## Results for crystals of space group I-42d: volume per atom, density and formation energy

Here are 13 crystals of space group I-42d with their volume per atom, density and formation energy, calculated with MS1 using VASP 6.6.1. Keep in mind that the mean atomic mass comes from the formula, not from the calculations.

```
crystal  volume per atom (Å³)  density (g/cm³)  mean atomic mass (u)  formation energy (eV/atom)
MgGeP2                 22.122             2.98                    40                       -0.39
SiSnP2                 21.615             4.01                    52                        0.10
MgGeAs2                24.991             4.10                    62                       -0.33
MgGeN2                 11.683             4.44                    31                       -0.63
CdSnP2                 25.802             4.72                    73                       -0.09
TiZnN2                 12.109             4.84                    35                       -0.85
CdSiAs2                24.073             5.01                    73                       -0.12
SiSnAs2                24.034             5.12                    74                        0.15
SiPbP2                 22.733             5.43                    74                        0.02
GePbP2                 24.047             5.90                    85                        0.15
SiPbAs2                25.187             6.35                    96                        0.08
GePbAs2                26.260             6.79                   107                        0.12
InAuTe2                32.715             7.19                   142                       -0.27
```

Of all the crystals here, InAuTe2 has the highest density (7.19 g/cm³) and MgGeP2 the lowest (2.98 g/cm³). Broadly speaking, a crystal with a higher mean atomic mass also has a higher density, but the pattern is not strict. MgGeAs2 and TiZnN2 go the other way. The mean atomic mass is 62 u for MgGeAs2 and 35 u for TiZnN2, so higher for MgGeAs2, but the density of MgGeAs2 is lower, 4.10 g/cm³ against 4.84 g/cm³. MgGeAs2 has the heavier atoms, yet it is less dense than TiZnN2. The reason is that its atoms take up more room, 24.991 Å³ per atom against 12.109 Å³, and density is mean atomic mass divided by volume per atom. There is no steady trend in the density down the group in MgGeN2 4.44 g/cm³, MgGeP2 2.98 g/cm³, MgGeAs2 4.10 g/cm³. Taking the 3 crystals that contain magnesium, the mean density is 3.84 g/cm³, against 5.54 g/cm³ for the rest.